**Table of volume per atom, formation energy and maximum zone-centre phonon frequency without LO shift for crystals of space group P4/nmm**

The table below gives the volume per atom, formation energy and maximum zone-centre phonon frequency without LO shift for 18 crystals of space group P4/nmm, all of them calculated with PET-OMAD-S in UPET.

| crystal | volume per atom (Å³) | formation energy (eV/atom) | max. phonon at Γ, no LO shift (cm⁻¹) |
|---|---|---|---|
| HfTaN | 14.1 | −0.91 | 494.1 |
| LaCuAs2 | 20.3 | −0.89 | 200.3 |
| ZrSiTe | 20.9 | −0.88 | 320.9 |
| HfPdSiP | 15.5 | −0.78 | 298.0 |
| HfTaSi | 17.4 | −0.70 | 356.9 |
| CsMgBi | 37.3 | −0.52 | 228.8 |
| HfAuSiP | 16.4 | −0.52 | 303.7 |
| KCuTe | 26.2 | −0.50 | 153.2 |
| SrMgSi | 25.1 | −0.43 | 293.1 |
| NaAuTe | 24.4 | −0.38 | 155.4 |
| CaSnBN | 17.0 | −0.36 | 1403.5 |
| NbAgSi2 | 15.3 | −0.31 | 336.5 |
| V2Pd | 13.5 | −0.19 | 314.8 |
| MgAlSi | 17.8 | −0.02 | 344.2 |
| LiAl2Ag2 | 18.5 | −0.01 | 322.8 |
| SiSnSe | 21.7 | 0.02 | 283.7 |
| LiAl2Cd2 | 21.0 | 0.07 | 325.8 |
| TaAg | 17.2 | 0.24 | 165.8 |

I see no systematic connection between the volume per atom and the formation energy in these data. The mean formation energy is 0.01 eV/atom among the 3 crystals that contain aluminium and −0.47 eV/atom among those that do not.